**Density and volume per atom of crystals that contain tellurium**

Below are calculated density and volume per atom for 10 crystals that contain tellurium. Method: PBE, program: VASP 6.6.1. No calculation is behind the mean atomic mass. It is read off the formula.

```
crystal       structure  density (g/cm³)  mean atomic mass (u)  volume per atom (Å³)
In2TeS            P-6m2            2.778                  97.3                 58.17
RbNa3Te2           R-3m            3.055                  68.3                 37.11
Cd5HgTe6          P-4m2            5.811                 127.4                 36.39
Cd2Te      antifluorite            6.064                 117.5                 32.17
Sn2Sb3Te2          R-3m            6.561                 122.6                 31.02
Sb2Te4O           I-42m            6.060                 110.0                 30.14
Sb2Te4O           F-43m            6.160                 110.0                 29.65
Zn3BeTe4          P-4m2            5.359                  89.4                 27.71
Cd2TeO           P6/mmm            6.253                  92.1                 24.46
Bi2TeO3           P-4m2            9.203                  98.9                 17.85
```

On the whole, density goes down as volume per atom goes up: where the volume per atom is larger, the density tends to be lower. Cd2Te and Zn3BeTe4 go against this. Cd2Te has the larger volume per atom of the two (32.17 Å³ against 27.71 Å³), yet its density is higher: 6.064 g/cm³ against 5.359 g/cm³. The atoms of Cd2Te are heavier on average than those of Zn3BeTe4 (117.5 u against 89.4 u). That alone makes Cd2Te the denser crystal, even though its volume per atom is larger, because density is mean atomic mass over volume per atom. A further exception: Sn2Sb3Te2 has a larger volume per atom than Sb2Te4O (F-43m) (31.02 Å³ and 29.65 Å³), and still its density of 6.561 g/cm³ is higher than the 6.160 g/cm³ of Sb2Te4O (F-43m). Although Sn2Sb3Te2 has more room per atom, it is denser than Sb2Te4O (F-43m), because its atoms are heavier on average (122.6 u versus 110.0 u). Density is the mean atomic mass divided by the volume per atom, so this accounts for the difference. The density runs from 2.778 g/cm³ for In2TeS up to 9.203 g/cm³ for Bi2TeO3. Look at RbNa3Te2 and Cd5HgTe6: volume per atom of 37.11 Å³ and 36.39 Å³, nearly equal, density of 3.055 g/cm³ and 5.811 g/cm³, clearly not.